Calculated minimum optical phonon frequency and shear modulus of crystals that contain silicon

The table below lists the minimum optical phonon frequency and shear modulus of 14 crystals that contain silicon, all calculated with rigid-ion Morse in LAMMPS 22 Jul 2025.

```
crystal         structure  min. optical phonon at Γ (cm⁻¹)  shear modulus (GPa)
SiGeSn2O8            P2/m                           −223.6               129.16
Zr2SiSnO8            Cmm2                            165.0               125.80
SnSiO4               Cmmm                           −217.5               118.35
TiSi2SnO8           I-4m2                             44.1                85.30
Mg4SiSnO8           F-43m                            150.0                57.56
Li2Sc2SiGe3O12         P1                             95.9                56.69
Zn4SiSnO8           F-43m                            113.2                51.71
SiO2               P3_121                            166.2                40.80
CaLi2SiO4          P3_121                             55.8                35.23
Ba6SiSnO10          I-42m                             57.1                31.97
TiSiO4               P2_1                             48.7                27.00
SiGeSn2O8           P-4m2                             26.9                21.71
ZrSiO4              F-43m                             75.1                18.09
Si2SnO6                C2                            101.2                14.34
```

Knowing the minimum optical phonon frequency of a crystal in this table does not say much about its shear modulus. Zr2SiSnO8 (minimum optical phonon frequency 165.0 cm⁻¹) and SiO2 (minimum optical phonon frequency 166.2 cm⁻¹) are nearly identical in minimum optical phonon frequency but not in shear modulus, which is 125.80 GPa and 40.80 GPa respectively. The minimum optical phonon frequency is highest for SiO2, at 166.2 cm⁻¹, and lowest for SiGeSn2O8 (P2/m), at −223.6 cm⁻¹. Where the table gives a negative phonon frequency, this is to be understood as an imaginary one, and it implies that the crystal is not stable in the structure shown.